**Density and volume per atom across crystals that contain zirconium**

Calculations with PBEsol, run in VASP, supply the density and volume per atom of the 8 crystals that contain zirconium in the table. We derive the mean atomic mass from the formula rather than from the calculations.

<table>
<tr><th>crystal</th><th>structure</th><th>density (g/cm³)</th><th>mean atomic mass (u)</th><th>volume per atom (Å³)</th></tr>
<tr><td>ZrPtPb3O7</td><td>I4mm</td><td>9.8</td><td>85.0</td><td>14.38</td></tr>
<tr><td>Zr4Nb3N7</td><td>C2/m</td><td>7.8</td><td>53.0</td><td>11.27</td></tr>
<tr><td>Zr2HfN4</td><td>Imma</td><td>7.5</td><td>59.6</td><td>13.24</td></tr>
<tr><td>ZrV2Co2</td><td>I4/mmm</td><td>7.2</td><td>62.2</td><td>14.26</td></tr>
<tr><td>Zr2HfPb3Se9</td><td>P3m1</td><td>6.5</td><td>112.9</td><td>29.04</td></tr>
<tr><td>Zr2NbSiO8</td><td>I-4</td><td>5.7</td><td>36.0</td><td>10.47</td></tr>
<tr><td>Zr6GeSnC6</td><td>R3m</td><td>5.6</td><td>57.9</td><td>17.23</td></tr>
<tr><td>NaZr2InO6</td><td>P4/mmm</td><td>5.1</td><td>41.6</td><td>13.53</td></tr>
</table>

Crystals with a larger volume per atom tend to have a higher mean atomic mass as well. Compare Zr6GeSnC6 with ZrV2Co2: the volume per atom of Zr6GeSnC6, 17.23 Å³, exceeds that of ZrV2Co2, 14.26 Å³, yet the mean atomic mass of Zr6GeSnC6, 57.9 u, is lower than the 62.2 u of ZrV2Co2. Zr2HfPb3Se9 has the largest volume per atom in the table, 29.04 Å³, and Zr2NbSiO8 the smallest, 10.47 Å³.